This table collects PBE results for the effective hole mass and band gap of 6 crystals of space group R3m that contain germanium. I performed the calculations with VASP. Before these calculations, I relaxed the crystal structures with a different method, PBEsol. Note on the mass column: these values follow from the formulas and were not computed.

| crystal | mean atomic mass (u) | hole mass (mₑ) | band gap (eV) |
|---|---|---|---|
| Si4Ge | 37.0 | 0.19 | 0.5 |
| SiGe4SnN8 | 39.2 | 0.73 | 1.6 |
| Si7Ge | 33.7 | 0.21 | 0.5 |
| Si3Ge7 | 59.3 | 0.07 | 0.4 |
| GePb4Te4Se | 149.1 | 0.19 | 0.5 |
| Hf2NiPtGe2 | 126.0 | 0.56 | 0.8 |

A larger effective hole mass mostly goes along with a larger band gap in this set. The band gap ranges from 0.4 eV for Si3Ge7 to 1.6 eV for SiGe4SnN8.